The following table contains calculated values of density and volume per atom for 10 crystals of space group Pm-3m. The calculations were carried out in VASP with PBE. The mean atomic mass in the table is not a result of the calculations. It follows directly from the formula.

| crystal | density (g/cm³) | mean atomic mass (u) | volume per atom (Å³) |
|---|---|---|---|
| Al4N3 | 3.62 | 21 | 9.8 |
| ZrAl3N4 | 4.78 | 29 | 9.9 |
| Mg3PtCl | 4.93 | 61 | 20.4 |
| Mg3CdSe4 | 4.75 | 63 | 21.9 |
| NbFe3Sn | 6.23 | 76 | 20.2 |
| V3NiPb | 5.98 | 84 | 23.2 |
| Bi2H3 | 8.80 | 84 | 15.9 |
| In4Cl | 4.41 | 99 | 37.3 |
| Yb3Be2 | 6.36 | 107 | 28.1 |
| LaW6 | 9.18 | 177 | 32.1 |

The density ranges from 3.62 g/cm³ for Al4N3 to 9.18 g/cm³ for LaW6. A higher density mostly goes with a higher mean atomic mass in this table, but not in every case. An exception to this tendency is formed by Mg3PtCl and In4Cl. The density of Mg3PtCl is higher (4.93 g/cm³ against 4.41 g/cm³), yet its mean atomic mass (61 u) is lower than that of In4Cl (99 u). The lower density of In4Cl may seem surprising, since its atoms are heavier than those of Mg3PtCl. The reason is that each atom occupies more space, 37.3 Å³ against 20.4 Å³.